Results for films with (110) faces that contain oxygen: band gap and net spin moment per atom

All values below come from r2SCAN calculations in VASP and give the band gap and net spin moment per atom of 6 films with (110) faces that contain oxygen. These calculations use structures relaxed earlier with PBEsol.

| crystal | crystal structure | film | band gap (eV) | net moment per atom (μB) |
|---|---|---|---|---|
| Ti8Cr4C3O3(110) | – | 7 Å, Cr at the surface | 0.0 | 0.58 |
| Ti8Mn4C3O3(110) | – | 7 Å, Mn at the surface | 0.0 | 0.75 |
| Ti8V4C3O3(110) | – | 7 Å, V at the surface | 0.0 | 0.45 |
| Cd3Cu2O5(110) | – | 9 Å, Cu at the surface | 0.2 | 0.20 |
| Cd3Ni2O5(110) | – | 9 Å, Ni at the surface | 0.3 | 0.40 |
| MoSnO4(110) | I4_1md | 4.7 Å | 3.0 | 0.00 |

A larger band gap mostly comes with a smaller net spin moment per atom. Not every pair follows the rule. The band gap of Cd3Ni2O5(110) is larger than that of Cd3Cu2O5(110), 0.3 eV against 0.2 eV, yet its net spin moment per atom, 0.40 μB, is larger than that of Cd3Cu2O5(110), 0.20 μB. The net spin moment per atom ranges from 0.00 μB for MoSnO4(110) to 0.75 μB for Ti8Mn4C3O3(110). Splitting the table gives a mean net spin moment per atom of 0.59 μB for the 3 crystals that contain titanium and 0.20 μB for the rest.